**Point defects in crystals that contain nitrogen and their maximum atomic spin moment, distance to the site's neighbours and gap between filled and empty levels**

We calculated the maximum atomic spin moment, distance to the site's neighbours and gap between filled and empty levels of 6 point defects in crystals that contain nitrogen. The method was rev-vdW-DF2. The calculations ran in VASP 6.6.1.

```
crystal   crystal structure                      defect  max. spin moment of an atom (μB)  mean distance to neighbours (Å)  gap between filled and empty levels (eV)
ReNCl4                   I4   S-doped, cell of 24 atoms                             0.310                            2.090                                       0.0
AlBN2                    Cm   C-doped, cell of 32 atoms                             0.333                            1.543                                       0.5
InB5N6                   Cm                     5.56% C                             0.299                            1.578                                       0.3
H6C6Br3N             P2_1/m   S-doped, cell of 32 atoms                             0.333                            1.707                                       0.4
BN                    P-6m2                     7.14% C                             0.258                            1.511                                       0.0
AlB3N4                   Pm  Hg-doped, cell of 32 atoms                             0.280                            2.194                                       0.2
```

The maximum atomic spin moment and the gap between filled and empty levels tend to rise together. There may be exceptions. Not every pair follows the trend. For S-doped ReNCl4, the maximum atomic spin moment is 0.310 μB and the gap between filled and empty levels is 0.0 eV. For Hg-doped AlB3N4, they are 0.280 μB and 0.2 eV. So S-doped ReNCl4 has the larger maximum atomic spin moment but the smaller gap between filled and empty levels.